This page collects calculated densities of states near the Fermi level for 16 crystals of four elements. The calculations were carried out in FLEUR at the PBE level. Mean atomic masses are taken from the formulas and are not results of the calculations. It should be kept in mind that some of these crystals exist only on paper. Calculations of this kind do not establish whether they can be made.

| crystal | structure | mean atomic mass (u) | DOS within 0.2 eV of the Fermi level (states/eV per atom) |
|---|---|---|---|
| LiScNb2O6 | P4/mmm | 33 | 0.563 |
| TiCrAlC | P-3m1 | 35 | 0.472 |
| Sr2TiNbO6 | I4/m | 41 | 0.223 |
| CoNi3Si3Ge | Pm | 49 | 0.292 |
| SrCaTa2O6 | P4/mmm | 59 | 0.248 |
| TiNbWN3 | Imm2 | 61 | 0.497 |
| ZrNiRuSi2 | I-4m2 | 61 | 0.489 |
| Ta2NbMo2C5 | I4/mmm | 71 | 0.408 |
| Mn2InNi4Sb | R-3m | 73 | 0.644 |
| ZnRePb2O6 | Fm-3m | 76 | 0.397 |
| CoNiPt2Si4 | Pm | 78 | 0.305 |
| ZrHf2C2N | I4mm | 81 | 0.206 |
| ZrTaSiGe | Pmmm | 93 | 0.452 |
| MnAlPtSn | F-43m | 99 | 0.555 |
| LiGd2ZnIn2 | P-6m2 | 103 | 0.742 |
| Pt2Te2SeS | Pm | 126 | 0.285 |

Between density of states near the Fermi level and mean atomic mass, no clear connection can be made out for these crystals. The highest density of states near the Fermi level in the table is found for LiGd2ZnIn2 (0.742 states/eV per atom), the lowest for ZrHf2C2N (0.206 states/eV per atom).